This table contains calculated density of states near the Fermi level and lattice parameter a for 11 crystals of space group P-6m2. Method: revTPSS. Program: VASP.

| crystal | DOS within 0.2 eV of the Fermi level (states/eV per atom) | a (Å) |
|---|---|---|
| Na2SnPbO4 | 0.11 | 3.994 |
| WMo2C3 | 0.19 | 2.900 |
| Zn2PBr | 0.13 | 4.300 |
| MgGa5 | 0.40 | 3.061 |
| ZrWN2 | 0.21 | 2.958 |
| TaNb2N3 | 0.09 | 2.955 |
| Al6CuIr | 0.32 | 4.302 |
| TaWN2 | 0.41 | 2.895 |
| TaNbN2 | 0.06 | 2.941 |
| Ga5Hg | 0.34 | 2.978 |
| TaMoN2 | 0.46 | 2.903 |

In this set, the lattice parameter a shows no clear dependence on the density of states near the Fermi level.